This table covers 9 crystals that contain potassium. Its columns give the minimum direct gap and effective hole mass, computed with PBE using CP2K 2026.2. The geometries were fixed in advance. They had been relaxed with r2SCAN. The mean atomic mass is not a calculated result. It follows directly from the formula.

```
crystal    structure  mean atomic mass (u)  minimum direct gap (eV)  hole mass (mₑ)
KSbS2           C2/c                 56.24                     1.67            0.97
K3VO4          I-42m                 29.03                     3.81            5.72
K3NaSe2O6        P-3                 32.85                     4.71            2.24
Rb2KInF6       Fm-3m                 43.88                     5.58            2.19
KAlSiO4         P6_3                 22.59                     4.81            1.96
KScZr2O6        Pmm2                 36.25                     3.47            1.92
K3NaTe2O6        P-3                 40.96                     3.80            2.05
KLuZr2O6        Pmm2                 49.25                     4.05            2.43
K3NaW2O6         P-3                 50.33                     2.08            2.81
```

K3VO4 has the largest effective hole mass here, 5.72 mₑ. KSbS2 has the smallest, 0.97 mₑ. The minimum direct gap and the effective hole mass do not track each other here. Knowing one tells you little about the other. Compare K3VO4 and K3NaTe2O6. Their minimum direct gap is nearly the same, 3.81 eV and 3.80 eV. Their effective hole mass is clearly different, 5.72 mₑ and 2.05 mₑ.